**Computed volume per atom, refractive index and static permittivity for crystals that contain scandium**

Here we collect the volume per atom, refractive index and static permittivity of 11 crystals that contain scandium. Every value was calculated with r2SCAN, using the unnamed plane-wave code. Not all of these crystals are known to be makeable. Calculations like these cannot show that, and some of the crystals exist only on paper.

| crystal | structure | volume per atom (Å³) | long-wavelength refractive index | static relative permittivity |
|---|---|---|---|---|
| Y2Sc2In3N7 | Imm2 | 12.89 | 2.9 | 74 |
| YSc2In2N5 | Imm2 | 12.57 | 2.9 | 49 |
| Sc4InN5 | I4/m | 11.63 | 3.0 | 41 |
| YScO3 | Cm | 13.56 | 2.0 | 35 |
| MgSc2HfO6 | R3 | 11.58 | 2.0 | 17 |
| Sc3AlIn2N6 | P31m | 13.90 | 2.5 | 12 |
| Sc2GeSnO7 | Cm | 13.34 | 1.9 | 12 |
| Sc2TiSnO7 | Cm | 13.75 | 2.0 | 12 |
| ScGaSiGeO7 | P1 | 11.26 | 1.9 | 11 |
| ScAl2N3 | P6_3mc | 11.69 | 2.2 | 10 |
| YScSi2O7 | C2 | 12.15 | 1.8 | 10 |

Sorting by volume per atom leaves the static permittivity scattered without a clear pattern. Sc4InN5 and ScAl2N3 are almost twins in volume per atom (11.63 Å³ and 11.69 Å³) but not in static permittivity, where they reach 41 and 10.